# Electron affinity, ionisation energy and band gap across a set of films with (11-20) faces

In the following table, 9 films with (11-20) faces are compared by their electron affinity, ionisation energy and band gap. These values come from calculations with PBE in Quantum ESPRESSO. For the relaxation of the crystal structures, r2SCAN was used, a different method from the one behind these values.

```
crystal         crystal structure    film  electron affinity (eV)  ionisation energy (eV)  band gap (eV)
NaBiF4(11-20)                R-3m   8.0 Å                   2.098                   6.404           4.31
CsAsF6(11-20)                 R-3  11.1 Å                   3.478                   9.167           5.69
LaCuO2(11-20)                R-3m   7.6 Å                   1.534                   3.585           2.05
AlTlAsP(11-20)               P3m1  12.3 Å                   4.254                   4.798           0.54
MgZnO2(11-20)               P-6m2   7.0 Å                   3.378                   4.763           1.38
Cs2O(11-20)                  R-3m   8.3 Å                   1.349                   2.090           0.74
ZnSiN2(11-20)                P3m1   9.1 Å                   3.943                   5.040           1.10
CdHgSeS(11-20)                R3m   8.5 Å                   4.590                   5.619           1.03
NaLaO2(11-20)                R-3m   5.4 Å                   1.594                   3.351           1.76
```

The ionisation energy and the electron affinity seem to follow each other: in most cases, a crystal with a higher ionisation energy also has a larger electron affinity. NaBiF4(11-20) and AlTlAsP(11-20) go against this tendency. NaBiF4(11-20) has the higher ionisation energy of the two (6.404 eV against 4.798 eV), but its electron affinity (2.098 eV) is smaller than that of AlTlAsP(11-20) (4.254 eV). Of the crystals in the table, CsAsF6(11-20) has the highest ionisation energy, at 9.167 eV, and Cs2O(11-20) has the lowest ionisation energy, at 2.090 eV. Taking only the 4 crystals that contain oxygen, the mean ionisation energy comes out as 3.447 eV, compared with 6.206 eV for the remaining ones.